## Films that contain aluminium and their electron affinity, mean nearest-neighbour distance, surface energy and band gap

For 7 films that contain aluminium, we calculated the electron affinity, mean nearest-neighbour distance, surface energy and band gap with PBEsol as implemented in VASP.

```
crystal           crystal structure    film  electron affinity (eV)  mean nearest-neighbour distance (Å)  surface energy (J/m²)  band gap (eV)
AlBSb2(11-20)                   R3m   4.0 Å                    4.13                                 2.31                   0.50          1.055
AlGa2As2P(010)                   Cm   7.9 Å                    4.21                                 2.37                   0.77          1.030
Al3Ga2As3P2(010)                 Cm   7.9 Å                    4.29                                 2.37                   0.81          1.090
ScAlMgO4(11-20)                 R3m   8.1 Å                    2.03                                 1.90                   1.33          3.652
AlInO3(11-20)                   R3c  10.3 Å                    4.82                                 1.91                   1.40          1.829
InAlN2(100)                  Pna2_1  14.3 Å                    4.35                                 1.92                   1.78          1.012
Al2GaN3(100)                 Cmc2_1   4.7 Å                    3.65                                 1.83                   2.48          1.838
```

On the whole, the mean nearest-neighbour distance and the surface energy move in opposite directions, with a larger mean nearest-neighbour distance mostly matching a lower surface energy. A departure from this pattern appears for InAlN2(100) and ScAlMgO4(11-20). The mean nearest-neighbour distance is larger for InAlN2(100) (1.92 Å) than for ScAlMgO4(11-20) (1.90 Å), yet the surface energy is higher for InAlN2(100) (1.78 J/m²) than for ScAlMgO4(11-20) (1.33 J/m²).